For 14 crystals that contain zinc, the table gives the elastic constant C33, transverse speed of sound, Poisson's ratio and longitudinal speed of sound obtained from PET-OMAD-S calculations in UPET 0.3.1.

| crystal | structure | C33 (GPa) | transverse speed of sound (km/s) | Poisson's ratio | longitudinal speed of sound (km/s) |
|---|---|---|---|---|---|
| ZnHgSiSe4 | I-4 | 48.9 | 1.8 | 0.2815 | 3.3 |
| ZnCd2HgSe4 | P-4m2 | 68.1 | 1.7 | 0.3549 | 3.5 |
| Mg2ZnCd4Se7 | R3m | 82.5 | 1.7 | 0.3683 | 3.8 |
| Zn2HgSe2S | I-4m2 | 83.3 | 1.9 | 0.3325 | 3.9 |
| ZnHgS2 | P6_3mc | 125.5 | 1.9 | 0.3430 | 3.9 |
| ZnSe | wurtzite | 120.3 | 2.3 | 0.3034 | 4.4 |
| CaZn5 | P6/mmm | 148.8 | 2.6 | 0.2592 | 4.5 |
| ZnCu2SiSe4 | I-42m | 95.0 | 2.3 | 0.3207 | 4.5 |
| MgZnSeS | P3m1 | 108.4 | 2.4 | 0.3341 | 4.8 |
| ZnCdO2 | R3m | 211.3 | 2.0 | 0.3976 | 4.9 |
| Zn4C3 | R-3m | 164.8 | 1.9 | 0.4190 | 5.2 |
| ZnSiAs2 | I-42d | 108.5 | 3.0 | 0.2451 | 5.2 |
| Mg3ZnGe2O8 | R-3m | 301.5 | 4.4 | 0.2712 | 7.8 |
| Zn4Si3GeN8 | P-4 | 276.4 | 4.6 | 0.2652 | 8.1 |

Taken over the whole table, a higher longitudinal speed of sound is mostly found together with a higher elastic constant C33. Compare ZnHgS2 and ZnCu2SiSe4. Although the elastic constant C33 of ZnHgS2 is higher (125.5 GPa against 95.0 GPa), its longitudinal speed of sound (3.9 km/s) is lower than the 4.5 km/s of ZnCu2SiSe4.